Here we have 12 crystals of space group P2/m that contain platinum, and for each one the table lists the minimum optical phonon frequency, longitudinal speed of sound and transverse speed of sound, all calculated with PET-OMat-S in UPET.

| crystal | min. optical phonon at Γ (cm⁻¹) | longitudinal speed of sound (km/s) | transverse speed of sound (km/s) |
|---|---|---|---|
| Co3Ni4Pt | 122 | 5.34 | 2.942 |
| Co5Pt | 93 | 5.08 | 2.876 |
| Fe2NiPt | 90 | 4.80 | 2.633 |
| PdPtTe2S2 | 81 | 3.20 | 1.759 |
| Fe5Ni3Pt2 | 80 | 5.02 | 2.733 |
| Fe2CoPt | 78 | 4.59 | 2.423 |
| MnNi2Pt3 | 72 | 4.41 | 2.400 |
| FeNiPt2 | 69 | 4.16 | 2.468 |
| CoNi2Pt3 | 64 | 4.46 | 2.382 |
| MnFe2Pt3 | 58 | 4.41 | 2.321 |
| CoPd2Pt | 58 | 4.43 | 2.283 |
| Mn3Co2Ni4Pt3 | 53 | 5.00 | 2.640 |

Of all the crystals here, Co3Ni4Pt gives the highest longitudinal speed of sound, 5.34 km/s, and PdPtTe2S2 the lowest longitudinal speed of sound, 3.20 km/s. Broadly, crystals with a higher longitudinal speed of sound also have a higher transverse speed of sound, though not every pair follows this. Not every pair fits. With 4.46 km/s, CoNi2Pt3 has a higher longitudinal speed of sound than FeNiPt2 (4.16 km/s), and still its transverse speed of sound of 2.382 km/s is lower than that of FeNiPt2, 2.468 km/s. Split the table into the 6 crystals that contain cobalt and the others, and the mean longitudinal speed of sound is 4.82 km/s for the first group and 4.33 km/s for the second.